## Calculated lattice parameter a and lattice parameter b of crystals of space group Pmm2 that contain iodine

Listed: lattice parameter a and lattice parameter b of 9 crystals of space group Pmm2 that contain iodine. All values were calculated with MACE-MPA-0 in MACE.

| crystal | a (Å) | b (Å) |
|---|---|---|
| BaZnAsI | 4.470 | 6.539 |
| SrHgPI | 4.549 | 6.131 |
| SrCaPI | 4.817 | 4.839 |
| CaCdAsI | 4.624 | 4.764 |
| CaZnAsI | 4.365 | 4.698 |
| CaMgAsI | 4.486 | 4.650 |
| MgZnPI | 4.163 | 4.307 |
| MgNiPI | 3.889 | 4.262 |
| MgCoPI | 3.782 | 4.216 |

Lattice parameter a: maximum for SrCaPI (4.817 Å), minimum for MgCoPI (3.782 Å). The lattice parameter b and the lattice parameter a tend to increase together. BaZnAsI and CaCdAsI run against this. BaZnAsI has the larger lattice parameter b (6.539 Å against 4.764 Å), but its lattice parameter a, 4.470 Å, is smaller than the 4.624 Å of CaCdAsI. Split by whether they contain magnesium, the crystals give mean lattice parameters a of 4.080 Å (4 crystals) and 4.565 Å (the rest).

Calculations like these leave open whether all of the crystals can be made, and some of them exist only on paper.